# Computed maximum shift of a host atom, outward shift of the neighbours and defect formation energy for point defects in crystals that contain hafnium

Table 1 lists the maximum shift of a host atom, outward shift of the neighbours and defect formation energy of 12 point defects in crystals that contain hafnium. I calculated all values with PET-OMat-S in UPET.

| crystal | crystal structure | defect | max. shift of a host atom (Å) | mean outward shift of neighbours (Å) | defect formation energy (eV) |
|---|---|---|---|---|---|
| HfSi5N8 | I-4 | Si vacancy (site 1 of 2), cell of 27 atoms | 0.96 | −0.1 | 7.74 |
| ZrHf2TiSi8 | C222 | Hf vacancy, cell of 23 atoms | 0.24 | −0.1 | 3.75 |
| ZrHf3O8 | P-4m2 | Hf vacancy (site 2 of 2), cell of 47 atoms | 0.20 | 0.2 | 16.14 |
| HfTi2Si3C6 | P31m | Hf-on-Ti antisite, cell of 36 atoms | 0.11 | 0.1 | 0.30 |
| HfB2 | P6/mmm | B vacancy, cell of 53 atoms | 0.11 | 0.1 | 2.82 |
| Hf2Ti2CN3 | R-3m | N vacancy (next to 6 Ti), cell of 31 atoms | 0.11 | 0.1 | 2.91 |
| HfTi3Si8 | Amm2 | Si vacancy (next to 2 Hf, 4 Si and 2 Ti), cell of 35 atoms | 0.09 | 0.0 | 1.38 |
| Hf5Si3 | P6_3/mcm | Si vacancy, cell of 31 atoms | 0.08 | 0.0 | 3.45 |
| HfTiC2 | R-3m | Ti-on-Hf antisite, cell of 28 atoms | 0.05 | 0.0 | 0.35 |
| HfTi2NbN4 | P3m1 | Hf-on-Ti antisite (site 2 of 2), cell of 32 atoms | 0.04 | 0.0 | −0.17 |
| Hf2Ta3Nb3C8 | Cm | Hf-on-Nb antisite (site 1 of 3), cell of 32 atoms | 0.02 | 0.0 | −1.08 |
| Hf2Ta3NbN6 | P-6m2 | Nb-on-Hf antisite, cell of 48 atoms | 0.01 | 0.0 | 1.32 |

I find the largest maximum shift of a host atom for the Si vacancy in HfSi5N8 (0.96 Å) and the smallest maximum shift of a host atom for the Nb-on-Hf antisite in Hf2Ta3NbN6 (0.01 Å). Crystals with a larger maximum shift of a host atom tend to have a higher defect formation energy as well, although the trend is not strict. The trend breaks down for the Hf-on-Ti antisite in HfTi2Si3C6 relative to the Si vacancy in Hf5Si3. Its maximum shift of a host atom is larger, at 0.11 Å against 0.08 Å, but its defect formation energy is lower, at 0.30 eV against 3.45 eV. A further exception is found for the Hf-on-Ti antisite in HfTi2NbN4 and the Nb-on-Hf antisite in Hf2Ta3NbN6: the Hf-on-Ti antisite in HfTi2NbN4 has the larger maximum shift of a host atom (0.04 Å against 0.01 Å), yet its defect formation energy of −0.17 eV is lower than the 1.32 eV of the Nb-on-Hf antisite in Hf2Ta3NbN6.